**Table of effective electron mass, band gap and effective hole mass, crystals that contain antimony**

For 15 crystals that contain antimony I calculated effective electron mass, band gap and effective hole mass with r2SCAN+rVV10. The runs were done in VASP, and the results are in the table. Before these calculations, all crystal structures were relaxed with PBE+D3(BJ). Mean atomic mass comes from the formula alone, not from the calculations.

```
crystal         structure  mean atomic mass (u)  electron mass (mₑ)  band gap (eV)  hole mass (mₑ)
Bi2Sb2Te2Se3S          Cm                 118.6               0.153            0.7           0.164
AgSbO2               P4mm                  65.4               0.451            0.8           0.698
YSb3Te6               R3m                 122.0               0.312            0.3           0.088
Sb2TeSeS              R3m                  96.4               0.129            0.5           0.175
BiSbBr6                R3                 101.3               0.673            2.6           5.186
Bi3Sb4AsTe6Se6         Pm                 121.4               0.230            0.3           0.374
Sb8Te3Se2S7            Pm                  87.0               0.297            0.7           0.735
BiSbSe3              C2/m                 113.5               0.130            0.3           0.225
GaB5Sb3N3              C2                  44.3               0.539            0.6           0.297
LiNbSb2O6            P4mm                  43.9               0.583            0.7           1.034
BiSbS2I2           Pmn2_1                 108.1               0.353            1.8           0.562
SnSb2O6                R3                  50.9               1.182            1.6           2.477
BiSb3Te2Se4            Pm                 114.5               0.115            0.4           0.119
BiSb3S6               R3m                  76.7               0.214            0.4           0.296
BiSbI6                 R3                 136.5               0.525            2.4           1.352
```

Sorting by effective hole mass roughly sorts by effective electron mass as well, with a larger effective hole mass usually meaning a larger effective electron mass. Sb8Te3Se2S7 goes against this: its effective hole mass is larger than that of GaB5Sb3N3 (0.735 mₑ against 0.297 mₑ), yet its effective electron mass is smaller (0.297 mₑ against 0.539 mₑ). 3 of the crystals contain oxygen. Their mean effective electron mass is 0.739 mₑ, compared with 0.306 mₑ for the rest.